For 10 crystals of space group R-3m that contain nitrogen I computed density and Fermi velocity at the PBE level in CP2K 2026.2. The table gives the values. The mean atomic mass is not a result of the calculations. It follows directly from the formula.

```
crystal,mean atomic mass (u),density (g/cm³),mean Fermi velocity (×10⁵ m/s)
ZrTiN2,42,6.3,6.579
ZrWN2,76,11.4,6.139
Ti2CN,30,5.1,5.924
VPbN2,72,8.9,5.098
Sr2N,63,3.4,4.707
Ru2N,72,10.6,4.298
Ti2SiN,34,4.5,3.983
W2N,127,17.4,3.911
V2CN,32,6.0,3.687
TiPbN2,71,8.7,3.007
```

The highest density in the table belongs to W2N (17.4 g/cm³), the lowest to Sr2N (3.4 g/cm³). Sorting by density shows a tendency: the crystals with a higher density mostly have a higher mean atomic mass.

This does not hold for V2CN and Sr2N. Although V2CN has the higher density (6.0 g/cm³ against 3.4 g/cm³), its mean atomic mass of 32 u is lower than that of Sr2N, 63 u. Sr2N has the heavier atoms but is less dense than V2CN. The reason is the volume: each atom of Sr2N takes up 30.486 Å³, against 8.889 Å³ in V2CN, and density is mean atomic mass divided by volume per atom.